# Band gaps for a set of crystals of four elements

For 7 crystals of four elements I computed the band gaps with optB88-vdW in SIESTA 5.4.2, and the results are collected in the table below. The geometries used here come from an earlier relaxation with HSE06+D3. Unlike the other columns, the mean atomic mass is simply worked out from the formula.

```json
[
  {"crystal": "Bi2Sb2Te3S3", "structure": "Pm", "band gap (eV)": 0.253, "mean atomic mass (u)": 114},
  {"crystal": "In2Bi2Te3S3", "structure": "Pm", "band gap (eV)": 0.500, "mean atomic mass (u)": 113},
  {"crystal": "Al2Bi2Te3S3", "structure": "Pm", "band gap (eV)": 0.600, "mean atomic mass (u)": 95},
  {"crystal": "Y2Bi2Te3S3", "structure": "Pm", "band gap (eV)": 0.698, "mean atomic mass (u)": 107},
  {"crystal": "TeH4CN2", "structure": "P2_1/c", "band gap (eV)": 3.188, "mean atomic mass (u)": 21},
  {"crystal": "H4CSN2", "structure": "P2_1/c", "band gap (eV)": 4.310, "mean atomic mass (u)": 10},
  {"crystal": "SiH9C3Cl", "structure": "P2_1/m", "band gap (eV)": 5.905, "mean atomic mass (u)": 8}
]
```

SiH9C3Cl has the largest band gap in the table at 5.905 eV, while Bi2Sb2Te3S3 has the smallest at 0.253 eV. As a rough rule in this table, the mean atomic mass is lower for crystals whose band gap is larger, although not every pair follows it. The trend breaks for Y2Bi2Te3S3 relative to Al2Bi2Te3S3, where a larger band gap (0.698 eV rather than 0.600 eV) comes with a mean atomic mass that is higher, namely 107 u rather than 95 u. For the 3 crystals that contain carbon, the mean band gap is 4.468 eV. The rest of the table averages 0.513 eV.